The table below lists the band gaps of 11 crystals that contain indium, as calculated with HSE06 in VASP. The crystal structures had been relaxed with LDA before these calculations. It should be noted that the mean atomic mass is taken from the formula rather than from the calculations.

| crystal | mean atomic mass (u) | band gap (eV) |
|---|---|---|
| In2SiGeO7 (Cm) | 40.2 | 4.486 |
| Al2GaInN4 (P3m1) | 36.8 | 2.554 |
| ScInCu2O4 (P-3m1) | 43.9 | 2.246 |
| Ga5InN6 (P3m1) | 45.6 | 2.136 |
| Al5InSb6 (P31m) | 81.7 | 1.581 |
| GaInN2 (P-4m2) | 53.1 | 1.547 |
| InAlSb2 (P-4m2) | 96.3 | 1.524 |
| Sc2InN3 (I4/mmm) | 41.1 | 1.508 |
| GaIn3N4 (Cm) | 58.8 | 1.174 |
| InAs (zinc blende) | 94.9 | 0.659 |
| In2O (Pn-3m) | 81.9 | 0.000 |

In2SiGeO7 is found to have the largest band gap in the table (4.486 eV), while In2O has the smallest (0.000 eV). As a rule, the crystals with the larger band gap are those with the lower mean atomic mass.

Al5InSb6 and Sc2InN3 run against this tendency. Although Al5InSb6 has the larger band gap (1.581 eV, compared with 1.508 eV for Sc2InN3), its mean atomic mass of 81.7 u is higher than the 41.1 u of Sc2InN3. Although the band gap of InAlSb2 (1.524 eV) is close to that of Sc2InN3 (1.508 eV), their mean atomic mass differs clearly: 96.3 u against 41.1 u.